# Films that contain silicon compared by surface energy and minimum direct gap

For 10 films that contain silicon, surface energy and minimum direct gap were computed using PBE in GPAW 26.7.0, and the results are collected below.

\begin{tabular}{lrrrr}
\hline
crystal & crystal structure & film & surface energy (J/m²) & minimum direct gap (eV) \\
\hline
ZnSiN2(100) & Pna2\_1 & 13.2 Å & 1.839 & 2.0 \\
MgSiO3(11-20) & R3c & 4.9 Å & 1.017 & 3.2 \\
MgSiAs2(110) & I-42d & 6.3 Å & 0.621 & 0.4 \\
Ge2SiN4(010) & P2\_1/m & 4.6 Å & 2.226 & 0.5 \\
Si2GeC(100) & Pmn2\_1 & 6.7 Å & 0.636 & 0.7 \\
SiS2(110) & I-42d & 13.4 Å & 0.559 & 2.5 \\
Si5SnC6(10-10) & P31m & 14.3 Å & 2.360 & 2.1 \\
SiSnC2(11-20) & R3m & 5.0 Å & 1.707 & 0.2 \\
SiO2(100) & P4\_32\_12 & 10.2 Å & 1.885 & 2.3 \\
TaSiC2(11-20) & P6\_3mc & 6.4 Å & 1.793 & 0.2 \\
\hline
\end{tabular}

Here the surface energy gives no useful hint about the minimum direct gap. Of all entries, Si5SnC6(10-10) has the highest surface energy (2.360 J/m²) and SiS2(110) the lowest (0.559 J/m²).